The table below lists the effective electron mass and mean nearest-neighbour distance of 11 crystals of space group Cm, all calculated with PBEsol+D3 in SIESTA 5.4.2.

| crystal | electron mass (mₑ) | mean nearest-neighbour distance (Å) |
|---|---|---|
| Al6PN5 | 0.27 | 1.923 |
| Al2GaIn3N6 | 0.12 | 1.958 |
| AlGa2In3N6 | 0.08 | 1.968 |
| Zn4S3O | 0.18 | 2.144 |
| Ga6SbAs2P3 | 0.06 | 2.394 |
| AlGa4As4P | 0.06 | 2.418 |
| AlIn4AsP4 | 0.07 | 2.483 |
| In8SeS7 | 0.20 | 2.550 |
| Cs2RbKS6 | 0.61 | 2.587 |
| In3Se2S | 0.07 | 2.593 |
| Mg3Cd4Te6Se | 0.12 | 2.708 |

The mean nearest-neighbour distance does not follow the effective electron mass in any recognisable way across this set.